We used Quantum ESPRESSO 7.5 with PBEsol to calculate the Fermi velocity, volume per atom, formation energy and density of states near the Fermi level of 10 crystals that contain tungsten. The table shows the values.

```
crystal           mean Fermi velocity (×10⁵ m/s)  volume per atom (Å³)  formation energy (eV/atom)  DOS within 0.2 eV of the Fermi level (states/eV per atom)
WGe2 (I4/mmm)                               4.68                  14.9                       -0.03                                                       0.28
ZrWN2 (P-3m1)                               3.97                  10.9                       -0.99                                                       0.28
TaWCN (R3m)                                 6.74                  10.6                       -0.44                                                       0.32
HfWCN (P4/mmm)                              6.46                  10.9                       -0.64                                                       0.49
TiAl2W (Pmmm)                               4.15                  15.3                       -0.22                                                       0.52
TiAl2W (Cmmm)                               4.23                  15.2                       -0.21                                                       0.54
WMoN (R3m)                                  4.07                  11.8                       -0.32                                                       0.54
TaWGe (P3m1)                                4.45                  16.9                        0.26                                                       0.58
Ni2WSn (Heusler)                            2.76                  13.9                        0.19                                                       1.11
CoW (CsCl type)                             2.77                  13.0                        0.34                                                       1.83
```

Crystals with a larger volume per atom mostly have a higher formation energy as well. The tendency does not hold for TiAl2W (Pmmm) and CoW. Although the volume per atom of TiAl2W (Pmmm) is larger (15.3 Å³ against 13.0 Å³), its formation energy is lower (-0.22 eV/atom against 0.34 eV/atom).